Calculations with MACE-MPA-0, run in MACE, supplied the volume per atom and shear modulus of the 9 crystals that contain niobium collected in the table below. The mean atomic mass shown alongside follows from the formula alone and is not a calculated result.

```
crystal,volume per atom (Å³),shear modulus (GPa),mean atomic mass (u)
LaYNb2O8 (C2),13.582,47.6,45.13
NbMoN2 (P6_3/mmc),10.391,181.8,54.22
NbRu (P4/mmm),16.016,58.5,96.99
NbW2CN2 (Pm),11.165,63.6,83.44
Ta5Nb5N12 (P321),11.280,164.1,69.88
TiTa2NbCo8 (R3m),12.688,73.7,81.18
NbCo2Mo (Cmmm),13.653,78.4,76.68
Ti2NbCN2 (Imm2),10.065,166.2,38.11
NbRuO4 (Cmmm),11.666,58.8,43.00
```

The highest shear modulus in the table belongs to NbMoN2, at 181.8 GPa, while LaYNb2O8 sits at the other end with 47.6 GPa. Broadly speaking, a higher shear modulus goes hand in hand with a smaller volume per atom in this table. The trend does not always hold. NbCo2Mo has a higher shear modulus than NbRuO4 (78.4 GPa against 58.8 GPa), yet its volume per atom is larger: 13.653 Å³ compared with 11.666 Å³. NbRu and NbRuO4 are almost identical in shear modulus, at 58.5 GPa and 58.8 GPa, yet their volume per atom differs clearly: 16.016 Å³ against 11.666 Å³.